## Table of longitudinal speed of sound, lattice parameter a and Young's modulus for crystals of the Cu3Au type

This table lists the longitudinal speed of sound, lattice parameter a and Young's modulus of 11 crystals of the Cu3Au type, as calculated with PBEsol in the unnamed code.

```
crystal  longitudinal speed of sound (km/s)  a (Å)  Young's modulus (GPa)
Rh3Ru                                  6.67   3.78                    473
NbPt3                                  4.67   3.95                    243
MnCo3                                  6.59   3.44                    388
Cd3Cu                                  3.38   4.14                     51
MnAl3                                  7.18   3.82                    174
Ru3Mo                                  6.86   3.81                    452
VIr3                                   5.92   3.79                    579
CoAg3                                  4.18   3.94                    105
YPb3                                   2.62   4.81                     34
ThSn3                                  3.67   4.69                     96
Th3Sc                                  3.11   4.88                     84
```

Lattice parameter a ranges from 3.44 Å for MnCo3 to 4.88 Å for Th3Sc. Where the Young's modulus is higher, the lattice parameter a tends to be smaller. Against the tendency, VIr3 has a higher Young's modulus than MnCo3 (579 GPa against 388 GPa) and still a lattice parameter a that is larger, 3.79 Å against 3.44 Å.